# Crystals that contain vanadium: phonon-limited resistivity at 300 K and minimum optical phonon frequency

We calculated phonon-limited resistivity at 300 K and minimum optical phonon frequency for 9 crystals that contain vanadium. The method was PBEsol. The program was the unnamed code. The results are listed below.

| crystal | resistivity from phonons at 300 K (μΩ cm) | min. optical phonon at Γ (cm⁻¹) |
|---|---|---|
| VB (Cmcm) | 9.12 | 292.44 |
| VMo2N3 (R32) | 12.30 | 254.08 |
| Ti2VCN2 (I4/mmm) | 24.45 | 227.74 |
| V7Ru (Im-3m) | 27.83 | 199.51 |
| VMo3 (Immm) | 4.73 | 188.19 |
| TiV2C (Cmcm) | 41.25 | 186.29 |
| V3Mo (Cmcm) | 21.19 | 181.71 |
| VW2Si6 (Fmmm) | 18.29 | 131.02 |
| V3Al2WC2 (P3m1) | 17.17 | 90.42 |

The minimum optical phonon frequency ranges from 90.42 cm⁻¹ for V3Al2WC2 to 292.44 cm⁻¹ for VB. The minimum optical phonon frequencies and the phonon-limited resistivities at 300 K in this table are not clearly related. VMo3 and TiV2C share almost the same minimum optical phonon frequency: 188.19 cm⁻¹ against 186.29 cm⁻¹. Their phonon-limited resistivity at 300 K differs clearly: 4.73 μΩ cm against 41.25 μΩ cm.